The table lists the band gap, density and volume per atom of 13 crystals that contain selenium, calculated with r2SCAN0 in the unnamed code.

```
crystal      structure  band gap (eV)  density (g/cm³)  volume per atom (Å³)
Ga3AuAs2Se2      P-4m2          1.342             6.36                  23.3
ZnAu2SnSe3S         Cm          1.383             7.07                  24.9
ZnCu2SnSe3S         Cm          1.745             5.43                  22.2
ZnAg2SnSe3S         Cm          1.757             5.49                  25.3
GaAgSe2          P-4m2          1.886             5.66                  24.6
Ga3CuAs2Se2      P-4m2          1.947             5.46                  22.1
Al2GaAg3Se6         C2          2.494             5.20                  24.5
AlAgSe2          P-4m2          2.844             4.97                  24.4
Cu8SeO3          F-43m          3.091             5.76                  15.3
Cu4SeO           P-43m          3.388             5.54                  17.5
Cu8Se3O          F-43m          3.450             5.09                  20.7
Cu2Se            Pn-3m          3.831             4.86                  23.5
LiAlSe2          I-42d          4.892             3.47                  22.9
```

- LiAlSe2 has the largest band gap in the table, 4.892 eV, and Ga3AuAs2Se2 has the smallest band gap, 1.342 eV.
- Crystals with a larger band gap mostly have a lower density.
- Cu8SeO3 and ZnCu2SnSe3S run counter to this tendency. The band gap of Cu8SeO3 (3.091 eV) exceeds that of ZnCu2SnSe3S (1.745 eV), whereas the density of Cu8SeO3 (5.76 g/cm³) is higher than that of ZnCu2SnSe3S (5.43 g/cm³).
- Down the group, the band gap changes direction along the way: ZnCu2SnSe3S 1.745 eV, ZnAg2SnSe3S 1.757 eV, ZnAu2SnSe3S 1.383 eV.